# Crystals that contain aluminium, calculated Young's modulus and maximum zone-centre phonon frequency without LO shift

The table lists Young's modulus and maximum zone-centre phonon frequency without LO shift for 12 crystals that contain aluminium, calculated with SevenNet-l3i5 in SevenNet.

```
crystal	Young's modulus (GPa)	max. phonon at Γ, no LO shift (cm⁻¹)
ScAlO3 (C2/m)	193.0	754
KAlRu2O6 (Imm2)	161.2	748
Sc2AlInO6 (P-6m2)	170.6	745
La3Al2RuO9 (P4/mmm)	178.0	726
Zr5Al2C3 (R-3m)	184.9	594
AlGaIn2S5O (Cm)	56.8	464
AlGa6As5P2 (Cm)	84.4	404
Al6CoRu3 (P3m1)	118.5	373
ZrAl6W (P4/mmm)	117.6	346
Al5Co2Cu3 (P4/mmm)	100.4	346
NbAl10W (P312)	99.2	323
YSc3AlInAs6 (Pmm2)	78.2	249
```

ScAlO3 has the highest maximum zone-centre phonon frequency without LO shift at 754 cm⁻¹. YSc3AlInAs6 has the lowest maximum zone-centre phonon frequency without LO shift at 249 cm⁻¹. A higher Young's modulus generally goes with a higher maximum zone-centre phonon frequency without LO shift here, though not in every case. Compare ZrAl6W and AlGaIn2S5O. ZrAl6W has a higher Young's modulus (117.6 GPa vs 56.8 GPa), but its maximum zone-centre phonon frequency without LO shift is lower: 346 cm⁻¹ vs 464 cm⁻¹. The same holds for Zr5Al2C3 and KAlRu2O6, with 184.9 GPa and 161.2 GPa for Young's modulus, and 594 cm⁻¹ and 748 cm⁻¹ for maximum zone-centre phonon frequency without LO shift. So Zr5Al2C3 combines the higher Young's modulus with the lower maximum zone-centre phonon frequency without LO shift. For the 5 crystals that contain oxygen, mean maximum zone-centre phonon frequency without LO shift is 687 cm⁻¹. For all others it is 376 cm⁻¹.